## Defect formation energy and gap between filled and empty levels in oxygen vacancies, computed values

The table lists defect formation energy and gap between filled and empty levels for 12 oxygen vacancies, all calculated at the r2SCAN+rVV10 level with the unnamed plane-wave code.

\begin{tabular}{lrrrr}
\hline
crystal & crystal structure & defect & defect formation energy (eV) & gap between filled and empty levels (eV) \\
\hline
Lu3GaO6 & R-3 & O vacancy (site 1 of 2), cell of 39 atoms & 6.39 & 3.2 \\
Y2ScAlO6 & R3 & O vacancy (next to 1 Al, 1 Sc and 2 Y), cell of 39 atoms & 7.14 & 1.8 \\
WO3 & P6/mmm & O vacancy (site 2 of 2), cell of 23 atoms & 1.46 & 0.0 \\
ScZn3AlO6 & R3m & O vacancy (site 2 of 6), cell of 32 atoms & 4.23 & 3.0 \\
Zr2HfTiO8 & C222 & O vacancy (next to 1 Ti and 2 Zr), cell of 35 atoms & 6.31 & 0.8 \\
ZrO2 & P4\_2/nmc & O vacancy, cell of 23 atoms & 6.40 & 1.3 \\
Ba3SrMo4O16 & P1 & O vacancy (site 7 of 16), cell of 23 atoms & 5.34 & 1.7 \\
YTaO4 & P2/c & O vacancy (4-fold site), cell of 23 atoms & 6.48 & 1.5 \\
Sc2AlGaO6 & R3 & O vacancy (site 2 of 2), cell of 39 atoms & 6.70 & 2.4 \\
BaO2 & Pnma & O vacancy (site 2 of 2), cell of 23 atoms & 0.79 & 3.9 \\
ZrTiPb2O6 & P4mm & O vacancy (next to 1 Ti), cell of 29 atoms & 5.12 & 0.9 \\
TiO2 & Fd-3m & O vacancy, cell of 23 atoms & 6.32 & 1.0 \\
\hline
\end{tabular}

No clear relation between defect formation energy and gap between filled and empty levels shows up in this table. At 7.14 eV, the defect formation energy of the O vacancy in Y2ScAlO6 is the highest in the set, while the O vacancy in BaO2 sits at the bottom with 0.79 eV. For the O vacancy in Lu3GaO6 the defect formation energy is 6.39 eV and for the O vacancy in YTaO4 it is 6.48 eV, nearly equal. The gap between filled and empty levels, however, is 3.2 eV for the O vacancy in Lu3GaO6 and 1.5 eV for the O vacancy in YTaO4.

Neutral defects only. Atoms are exchanged with the pure elements in computing the energies.